Here we collect calculated density, formation energy and lattice parameter a for 9 crystals of space group I4/m. The calculations used SevenNet-l3i5+D3(BJ) and were run in SevenNet.

```
crystal    density (g/cm³)  formation energy (eV/atom)   a (Å)
Li2BiCl5             3.474                      -1.484  8.2894
Ca2TiSnO6            4.744                      -2.759  5.4787
Sr2ZrTiO6            5.222                      -3.272  5.6588
Sr2ZrSnO6            5.775                      -2.850  5.7620
Ca2TaGaO6            6.060                      -2.833  5.4452
Sr2HfTiO6            6.440                      -3.353  5.6334
Sr2ZrHfO6            6.463                      -3.404  5.7675
Sr2TiPbO6            6.506                      -2.501  5.6883
Sr2TaGaO6            6.972                      -2.860  5.5818
```

We see no clear trend connecting the lattice parameter a to the density here.